Crystals that contain potassium: static permittivity and shear modulus

The values in this table are static permittivity and shear modulus for 6 crystals that contain potassium, calculated in Quantum ESPRESSO at the PBE level.

| crystal | structure | static relative permittivity | shear modulus (GPa) |
|---|---|---|---|
| CsK3Br4 | Im-3m | 15.5 | 7 |
| KNa3Te2 | P-4m2 | 8.5 | 8 |
| K3TlCl4 | Pm-3m | 10.2 | 9 |
| K4Ag2SbAs | Amm2 | 12.7 | 9 |
| KAgSiF6 | F-43m | 7.0 | 10 |
| K2S | antifluorite | 6.2 | 10 |

On the whole, the static permittivity goes down as the shear modulus goes up: where the shear modulus is higher, the static permittivity is usually lower. The trend does not hold everywhere. K4Ag2SbAs has a higher shear modulus than KNa3Te2 (9 GPa vs. 8 GPa), and still its static permittivity (12.7) is higher than that of KNa3Te2 (8.5).